Crystals of four elements: density of states near the Fermi level and net spin moment per atom

The following table collects calculated density of states near the Fermi level and net spin moment per atom for 10 crystals of four elements. We obtain them with AM05 in Quantum ESPRESSO. The crystal structures come from an earlier relaxation with r2SCAN.

| crystal | structure | DOS within 0.2 eV of the Fermi level (states/eV per atom) | net moment per atom (μB) |
|---|---|---|---|
| CoPdPtW | Pmmm | 1.478 | 0.01 |
| In2CuSnO6 | P-6m2 | 0.241 | 0.10 |
| HfNbV2N4 | P4/mmm | 0.795 | 0.08 |
| La2NiSnO6 | P4/mmm | 0.168 | 0.05 |
| AlInFe4B4 | Cmmm | 0.500 | 0.52 |
| Mn4AlInB4 | Cmmm | 0.916 | 0.36 |
| Sr2HfFeO6 | Fm-3m | 0.375 | 0.20 |
| Sr2ZrFeO6 | Fm-3m | 0.366 | 0.20 |
| Sr2FeSnO6 | Fm-3m | 0.256 | 0.39 |
| Sr2HfRuO6 | I4/m | 0.290 | 0.20 |

The data give no clear link between the density of states near the Fermi level and the net spin moment per atom. The mean net spin moment per atom is 0.33 μB among the 4 crystals that contain iron, compared with 0.13 μB among the others. The smallest net spin moment per atom belongs to CoPdPtW (0.01 μB), the largest net spin moment per atom to AlInFe4B4 (0.52 μB).